### Table of calculated refractive index at 589 nm and minimum direct gap: crystals that contain tantalum

This table gives calculated values, not measured ones: the refractive index at 589 nm and minimum direct gap of 6 crystals that contain tantalum, obtained with r2SCAN in VASP.

```
crystal    structure  refractive index at 589 nm  minimum direct gap (eV)
ScTaSn2O6      Fm-3m                        2.93                    2.220
Ba2TaAsO6      Fm-3m                        2.55                    2.583
TaTlF8          Amm2                        1.74                    2.721
Ba2TaBiO6       C2/m                        2.38                    2.888
TaNbIn2O8         P2                        2.25                    4.057
Y2TaNbO8          P2                        2.22                    4.267
```

The table shows a tendency for the refractive index at 589 nm to decrease as the minimum direct gap increases. Counter to this tendency, the refractive index at 589 nm of TaNbIn2O8 (2.25) is higher than that of TaTlF8 (1.74), even though the minimum direct gap of TaNbIn2O8 is larger (4.057 eV vs 2.721 eV). The refractive index at 589 nm ranges from 1.74 for TaTlF8 to 2.93 for ScTaSn2O6.